For 9 crystals that contain ruthenium, the maximum zone-centre phonon frequency without LO shift, minimum optical phonon frequency and volume per atom were calculated with SevenNet-l3i5, using SevenNet 0.13.0, and are summarised in the table.

| crystal | structure | max. phonon at Γ, no LO shift (cm⁻¹) | min. optical phonon at Γ (cm⁻¹) | volume per atom (Å³) |
|---|---|---|---|---|
| CoRu5Sn6 | C2/m | 234 | 46.9 | 19.4 |
| CoNi2Ru | Cc | 310 | 101.1 | 11.5 |
| NiIrRu2Si8 | R3m | 366 | 51.1 | 14.7 |
| PdRu3Si2Ge2 | Pm | 368 | 78.3 | 14.8 |
| BaSrRu2O6 | Amm2 | 549 | 87.6 | 13.1 |
| TiRuCN | P3m1 | 624 | -60.4 | 10.3 |
| HfRuPb2O6 | P4/mmm | 755 | -105.5 | 13.5 |
| Sr2HfRuO6 | I4/m | 784 | -46.0 | 13.2 |
| ZrRuPb2O6 | I4mm | 822 | -123.5 | 13.7 |

Crystals with a higher minimum optical phonon frequency tend to have a lower maximum zone-centre phonon frequency without LO shift, though not without exceptions. An exception is seen for BaSrRu2O6 and CoRu5Sn6: BaSrRu2O6 has the higher minimum optical phonon frequency of the two (87.6 cm⁻¹ against 46.9 cm⁻¹), yet its maximum zone-centre phonon frequency without LO shift is higher (549 cm⁻¹ against 234 cm⁻¹).

Averaged over the 4 crystals that contain oxygen, the maximum zone-centre phonon frequency without LO shift is 728 cm⁻¹. For the remaining crystals the average is 380 cm⁻¹. For ZrRuPb2O6, a maximum zone-centre phonon frequency without LO shift of 822 cm⁻¹ is obtained, the highest in the table. The lowest, 234 cm⁻¹, is obtained for CoRu5Sn6. The phonon frequencies are tabulated with imaginary values shown as negative. Any such value implies that the structure, in this form, is not stable.